**Data on maximum zone-centre phonon frequency without LO shift, mean nearest-neighbour distance and density for crystals of space group P2_1/m**

The table below holds the maximum zone-centre phonon frequency without LO shift, mean nearest-neighbour distance and density of 19 crystals of space group P2_1/m, obtained from PET-OMat-S calculations performed in UPET 0.3.1. The column of mean atomic mass is derived from the formula alone.

| crystal | mean atomic mass (u) | max. phonon at Γ, no LO shift (cm⁻¹) | mean nearest-neighbour distance (Å) | density (g/cm³) |
|---|---|---|---|---|
| InAu2Sb | 157.6 | 134.05 | 2.846 | 11.3 |
| NaGeI3 | 95.3 | 170.28 | 2.861 | 3.8 |
| RbGeI3 | 107.8 | 173.36 | 2.963 | 3.9 |
| In6Se7 | 95.5 | 202.98 | 2.756 | 5.8 |
| AgMo | 101.9 | 218.84 | 2.663 | 10.1 |
| NiIrGe2 | 99.0 | 262.29 | 2.438 | 10.9 |
| Pd2SiGe | 78.4 | 333.27 | 2.477 | 8.2 |
| ZrHfNiP | 89.8 | 348.05 | 2.494 | 9.1 |
| PdPtSiGe | 100.6 | 352.26 | 2.467 | 10.4 |
| PdPtSi2 | 89.4 | 386.30 | 2.439 | 9.8 |
| Ir2SiGe | 121.3 | 397.38 | 2.447 | 13.1 |
| MoSiGe | 65.6 | 406.95 | 2.556 | 7.2 |
| ZrTiSi2 | 48.8 | 408.73 | 2.549 | 4.9 |
| NiPt3Si4 | 94.5 | 411.41 | 2.382 | 10.8 |
| ZrNbSi2 | 60.1 | 417.04 | 2.560 | 6.0 |
| ZrHfRuN3 | 68.8 | 620.49 | 2.168 | 9.9 |
| Ge3P2N2 | 44.0 | 808.23 | 2.009 | 4.2 |
| Si3P2N2 | 24.9 | 972.18 | 1.893 | 2.8 |
| CaMgH4 | 11.4 | 1389.78 | 2.022 | 1.8 |

At the extremes of maximum zone-centre phonon frequency without LO shift lie CaMgH4, with 1389.78 cm⁻¹, and InAu2Sb, with 134.05 cm⁻¹. A higher maximum zone-centre phonon frequency without LO shift mostly goes with a lower mean atomic mass. The trend does not hold for Ir2SiGe and NaGeI3. Although the maximum zone-centre phonon frequency without LO shift of Ir2SiGe is higher (397.38 cm⁻¹ versus 170.28 cm⁻¹), its mean atomic mass, 121.3 u, is higher than that of NaGeI3, 95.3 u. For the 3 crystals that contain nitrogen, the maximum zone-centre phonon frequency without LO shift averages 800.30 cm⁻¹, compared with 375.81 cm⁻¹ for the rest.